Summary of maximum gap near the Fermi level and maximum atomic spin moment across point defects in crystals that contain aluminium

The table lists maximum gap near the Fermi level and maximum atomic spin moment for 9 point defects in crystals that contain aluminium, calculated with r2SCAN+rVV10 in VASP 6.6.1. Structures were relaxed beforehand with PBEsol.

```
crystal,crystal structure,defect,max. gap near the Fermi level (eV),max. spin moment of an atom (μB)
LiAlH4,P-43m,"Cd-doped, cell of 48 atoms",3.623,0.074
AlF3,R-3c,"Al interstitial, cell of 33 atoms",4.325,0.116
Al5GaN6,P31m,6.67% Cd,3.403,0.162
AlBiO3,R3c,"Hg-doped, cell of 40 atoms",2.354,0.187
Zn3Al2S6,R3,"Ga-doped, cell of 33 atoms",2.269,0.293
Al2O3,R-3c,"Ge-doped, cell of 40 atoms",3.887,0.359
ScAl3O6,R3,"Sc vacancy, cell of 39 atoms",5.001,0.494
LiAlO2,P4_12_12,"Al vacancy, cell of 31 atoms",4.155,0.572
Al2CoO4,spinel,"Co vacancy, cell of 27 atoms",0.843,2.964
```

The maximum gap near the Fermi level spans 0.843 eV (the Co vacancy in Al2CoO4) to 5.001 eV (the Sc vacancy in ScAl3O6). Across these entries the maximum gap near the Fermi level and the maximum atomic spin moment vary without a clear pattern between them.